**Maximum atomic spin moment, volume per atom and density for a set of crystals of space group Pmmm**

Calculated maximum atomic spin moment, volume per atom and density are given for 7 crystals of space group Pmmm, using LDA as implemented in SIESTA.

| crystal | max. spin moment of an atom (μB) | volume per atom (Å³) | density (g/cm³) |
|---|---|---|---|
| FeNiPdPt | 3.11 | 12.69 | 13.6 |
| Fe2Ni3Au3 | 2.84 | 12.98 | 14.1 |
| Fe2PdPt | 2.77 | 12.90 | 13.3 |
| Ti2NbVO8 | 1.13 | 10.35 | 4.9 |
| Ti2NbVSe8 | 0.73 | 21.59 | 5.6 |
| NbVIr2O8 | 0.71 | 10.44 | 8.7 |
| Ti2NbVS8 | 0.00 | 18.37 | 3.7 |

In general, maximum atomic spin moment and density rise together in this set. Compared with NbVIr2O8, Ti2NbVO8 has a larger maximum atomic spin moment (1.13 μB versus 0.71 μB) and yet a lower density (4.9 g/cm³ versus 8.7 g/cm³). Among the 4 crystals that contain niobium, the mean density is 5.7 g/cm³. For all others it is 13.7 g/cm³.